# Computed elastic constant C33 and effective electron mass for crystals of two elements

For 11 crystals of two elements, the elastic constant C33 and effective electron mass given here were obtained from PBE+D3(BJ) calculations carried out with VASP 6.6.1.

| crystal | structure | C33 (GPa) | electron mass (mₑ) |
|---|---|---|---|
| HgS | P3_221 | 50.0 | 0.70 |
| GaSe | P6_3/mmc | 37.6 | 0.11 |
| MoSe2 | R3m | 58.9 | 0.56 |
| SnS2 | CdI2 type | 30.4 | 0.39 |
| La2Se3 | R-3m | 32.8 | 0.96 |
| MoS2 | P6_3/mmc | 65.0 | 0.58 |
| WS2 | P6_3/mmc | 67.6 | 0.50 |
| AlAs | wurtzite | 150.9 | 0.31 |
| WO2 | P6_3/mmc | 58.5 | 0.57 |
| HfS2 | CdI2 type | 44.2 | 0.55 |
| ZrS2 | CdI2 type | 46.5 | 0.58 |

Across these entries, the effective electron mass does not follow the elastic constant C33 in any recognizable way.